**Results for crystals of space group P3m1: Drude plasma energy and formation energy**

We calculated the Drude plasma energy and formation energy of 11 crystals of space group P3m1. The calculations used PBEsol and were run in VASP 6.6.1. The mean atomic mass is not a result of the calculations. It follows from the formula.

```
crystal	Drude plasma energy (eV)	mean atomic mass (u)	formation energy (eV/atom)
AlWPC	6.02	63.45	0.231
CoNi2Pd	5.93	70.68	0.093
FeCoNi	5.67	57.82	0.036
MnNiPt	5.64	102.90	0.005
InCuAuBi	7.00	146.08	-0.063
Cu3AgPt2	6.96	114.78	-0.064
RhIr2Mo	6.47	145.82	-0.118
GaAuPdSn	7.19	122.96	-0.351
TaGaN2	4.04	69.67	-0.559
TaAlN2	3.62	58.99	-0.997
Ti2MoCN2	5.85	38.62	-1.214
```

The mean atomic mass and the Drude plasma energy tend to rise together. A higher mean atomic mass usually comes with a higher Drude plasma energy. An exception to the trend: MnNiPt has a higher mean atomic mass than AlWPC (102.90 u against 63.45 u), but a lower Drude plasma energy (5.64 eV against 6.02 eV). Likewise, TaGaN2 and Ti2MoCN2 run against the tendency. For TaGaN2, the mean atomic mass is 69.67 u and the Drude plasma energy is 4.04 eV. For Ti2MoCN2, the values are 38.62 u and 5.85 eV. So TaGaN2 has the higher mean atomic mass but the lower Drude plasma energy.